Crystals of space group P-3m1 that contain silicon: computed volume per atom and density

For 19 crystals of space group P-3m1 that contain silicon, the volume per atom and density were calculated with PBE using the unnamed code. The values are given below. The column with the mean atomic mass is derived from the formula, not from the calculated results.

| crystal | mean atomic mass (u) | volume per atom (Å³) | density (g/cm³) |
|---|---|---|---|
| ZrSi2O6 | 27 | 9.2 | 4.9 |
| Si3C2 | 22 | 13.7 | 2.6 |
| Si5N3 | 23 | 14.1 | 2.7 |
| BSi2N | 20 | 14.3 | 2.3 |
| Mg2Si3N | 24 | 15.3 | 2.7 |
| Si3O2 | 23 | 15.8 | 2.4 |
| Li3Si2 | 15 | 16.0 | 1.6 |
| SiP7 | 31 | 16.5 | 3.1 |
| TaSi | 105 | 17.1 | 10.1 |
| Si | 28 | 17.7 | 2.6 |
| Nb3Si2 | 67 | 17.9 | 6.2 |
| SiGe4 | 64 | 18.7 | 5.7 |
| Zr2Si3 | 53 | 18.8 | 4.7 |
| Si2S3 | 30 | 18.9 | 2.7 |
| GaSi2S2 | 38 | 20.9 | 3.0 |
| Si2As3 | 56 | 26.7 | 3.5 |
| Si2Bi2S | 101 | 31.5 | 5.3 |
| Si4Br3 | 50 | 33.0 | 2.5 |
| SiTe | 78 | 36.1 | 3.6 |

Of all entries, SiTe has the largest volume per atom, at 36.1 Å³, while ZrSi2O6 has the smallest volume per atom, at 9.2 Å³. A larger volume per atom mostly goes together with a higher mean atomic mass in this table. Exceptions exist, such as Si4Br3 compared with TaSi. The volume per atom of Si4Br3 (33.0 Å³) is larger than that of TaSi (17.1 Å³), but its mean atomic mass (50 u) is lower than 105 u. Although the volume per atom is nearly equal for Si (17.7 Å³) and Nb3Si2 (17.9 Å³), their mean atomic mass differs clearly: 28 u against 67 u.